Results for films with (110) faces that contain tin: surface energy, density of states near the Fermi level, mean nearest-neighbour distance and work function

The following table holds the surface energy, density of states near the Fermi level, mean nearest-neighbour distance and work function of 8 films with (110) faces that contain tin. All values come from calculations with PBE in Quantum ESPRESSO 7.5.

| crystal | crystal structure | film | surface energy (J/m²) | DOS within 0.2 eV of the Fermi level (states/eV per atom) | mean nearest-neighbour distance (Å) | work function (eV) |
|---|---|---|---|---|---|---|
| MnNi2Sn(110) | Heusler | 6.4 Å | 1.2 | 0.63 | 2.5524 | 4.48 |
| NiCuAgSn(110) | F-43m | 4.4 Å | 0.8 | 0.63 | 2.6198 | 4.20 |
| IrSn4(110) | Ccce | 11.3 Å | 0.7 | 0.41 | 2.7122 | 4.13 |
| CuSnP2(110) | I-42d | 3.9 Å | 0.6 | 0.62 | 2.2881 | 5.21 |
| Sn(110) | I4_1/amd | 8.4 Å | 0.5 | 0.70 | 3.0152 | 4.33 |
| PdSn4(110) | Ccce | 8.6 Å | 0.5 | 0.46 | 2.7421 | 4.18 |
| InSn(110) | P4/mmm | 4.7 Å | 0.4 | 0.71 | 3.2952 | 4.27 |
| In2AgSn(110) | P4/mmm | 7.0 Å | 0.4 | 0.46 | 3.0704 | 4.01 |

The mean nearest-neighbour distance spans from 2.2881 Å for CuSnP2(110) to 3.2952 Å for InSn(110). Sorting by mean nearest-neighbour distance, we find that the surface energy mostly falls as the mean nearest-neighbour distance rises. A case that does not fit is the comparison of NiCuAgSn(110) (mean nearest-neighbour distance 2.6198 Å, surface energy 0.8 J/m²) with CuSnP2(110) (mean nearest-neighbour distance 2.2881 Å, surface energy 0.6 J/m²), where the larger mean nearest-neighbour distance is accompanied by a higher surface energy.